Scope: 9 point defects in crystals that contain gallium. Quantities: change in volume per atom, distance to the site's neighbours and maximum gap near the Fermi level. Method: r2SCAN, run in the unnamed code.

```
crystal	crystal structure	defect	change in volume (%)	mean distance to neighbours (Å)	max. gap near the Fermi level (eV)
AlGa2N3	P6_3mc	Zn-doped, cell of 48 atoms	0.181	1.99	2.8
AlGa5N6	R3	8.33% O	1.788	2.01	2.2
AlGa2In2P5	Cm	As-doped, cell of 30 atoms	0.756	2.46	1.8
ZnGa2O4	spinel	Ge-doped, cell of 28 atoms	2.989	2.10	1.4
AlGaIn2N4	I-4	Si-doped, cell of 32 atoms	-0.740	1.78	1.4
GaCuSiO4	Cc	Pb-doped, cell of 42 atoms	4.048	2.37	0.8
GaInP2	Pmn2_1	Fe-doped, cell of 32 atoms	-0.160	2.36	0.5
GaCuTeSe	I2_12_12_1	Sb-doped, cell of 32 atoms	1.275	2.55	0.4
Ga4Sb2AsP	Pm	S-doped, cell of 32 atoms	0.862	2.50	0.3
```

Sb-doped GaCuTeSe has the largest distance to the site's neighbours in the table, 2.55 Å, and Si-doped AlGaIn2N4 the smallest, 1.78 Å. As a rule, the maximum gap near the Fermi level is smaller for the crystals whose distance to the site's neighbours is larger.

The tendency does not hold for AlGa5N6 with 8.33% O and Si-doped AlGaIn2N4. Although AlGa5N6 with 8.33% O has the larger distance to the site's neighbours, 2.01 Å against 1.78 Å, its maximum gap near the Fermi level of 2.2 eV is larger than the 1.4 eV of Si-doped AlGaIn2N4. Mean distance to the site's neighbours: 1.93 Å for the 3 crystals that contain nitrogen, 2.39 Å for the rest.